Here we compare maximum zone-centre phonon frequency without LO shift, shear modulus, density and minimum optical phonon frequency for 18 crystals that contain cadmium. The values come from calculations with SevenNet-l3i5+D3(BJ), run in SevenNet.

```
crystal      structure  max. phonon at Γ, no LO shift (cm⁻¹)  shear modulus (GPa)  density (g/cm³)  min. optical phonon at Γ (cm⁻¹)
HfCd4SiO8         P2/m                                763.67                 49.3            7.681                           −163.2
Cd2GeSnO6           R3                                695.07                 71.8            7.314                             68.8
AlInCdO4           R3m                                669.20                 34.5            6.045                             67.7
In2Cd3SnO8          Cm                                660.77                 24.8            6.627                             46.5
MgHf2CdO6           R3                                659.88                 57.0            7.965                            106.3
CdPdO3              Cc                                601.52                 17.1            6.523                             55.0
MgZn3CdO5          R3m                                597.91                 31.3            5.310                             38.2
MgZn4CdO6           Cm                                595.26                 33.1            5.353                             55.3
ScInCdO4           R3m                                577.13                 35.4            5.713                             56.2
Cs2ZnCdO3           Pc                                483.99                 23.1            6.085                             45.6
BeCd3Te2Se2       P3m1                                389.30                 12.9            5.545                             23.6
Zn3CdHg2S6          Cm                                315.11                 18.0            5.553                             21.8
Cd7HgSe2S6          Cm                                277.67                 12.2            5.290                             20.2
Zn4CdTe5           R3m                                186.50                 16.6            5.697                             22.7
Zn3Cd2Te5          R3m                                182.77                 14.5            5.709                             21.9
Cd3HgTe2Se2       P3m1                                182.31                 10.0            6.201                             16.3
CdTe          wurtzite                                144.68                 10.3            5.720                             22.4
CdPb2I6           P3m1                                128.76                  5.4            6.026                             10.4
```

Of all the crystals here, Cd2GeSnO6 has the highest shear modulus. Its value is 71.8 GPa. The lowest shear modulus is that of CdPb2I6, 5.4 GPa. In most cases, the maximum zone-centre phonon frequency without LO shift is higher when the shear modulus is higher. This is a tendency, not a law. Not every crystal fits. ScInCdO4 has a higher shear modulus than In2Cd3SnO8 (35.4 GPa against 24.8 GPa), but a lower maximum zone-centre phonon frequency without LO shift (577.13 cm⁻¹ against 660.77 cm⁻¹). In phonon tables, imaginary frequencies are usually listed as negative numbers. That convention is used here too. Any such value means this form of the structure is not stable.